## Calculated elastic constant C11, elastic constant C12 and Debye temperature of crystals that contain mercury

In the table, 12 crystals that contain mercury appear with their elastic constant C11, elastic constant C12 and Debye temperature. Each value was calculated with MACE-MPA-0 in MACE 0.3.16.

| crystal | structure | C11 (GPa) | C12 (GPa) | elastic Debye temperature (K) |
|---|---|---|---|---|
| CaLi4HgSn2 | R-3m | 65 | 12.7 | 228.86 |
| LiHg | CsCl type | 42 | 22.6 | 173.54 |
| CdHg2Te3 | P3m1 | 59 | 27.2 | 142.31 |
| MgHg4S5 | I-4m2 | 77 | 27.6 | 178.48 |
| HgSe | wurtzite | 58 | 35.5 | 138.29 |
| ZnHg2S3 | P3m1 | 78 | 37.7 | 192.31 |
| Hg3P2 | Pn-3m | 66 | 40.0 | 136.87 |
| MgHgSn2As4 | I-4 | 60 | 42.5 | 168.85 |
| CdHgS2 | P4/mmm | 103 | 50.6 | 220.12 |
| AgHg4Pd4 | I4/mmm | 116 | 69.6 | 169.84 |
| Mn6Hg2CN | P4/mmm | 198 | 75.6 | 387.57 |
| HgGeO3 | R-3c | 302 | 131.3 | 423.99 |

At one end of the range stood HgGeO3, with a Debye temperature of 423.99 K, the highest Debye temperature in the table. At the other end stood Hg3P2, with 136.87 K. As a rule, though not without exceptions, the crystals with the higher elastic constant C11 were also those with the higher Debye temperature. This did not hold for Hg3P2 and LiHg. Although the elastic constant C11 was higher for Hg3P2 (66 GPa) than for LiHg (42 GPa), the Debye temperature of Hg3P2 (136.87 K) was lower than that of LiHg (173.54 K).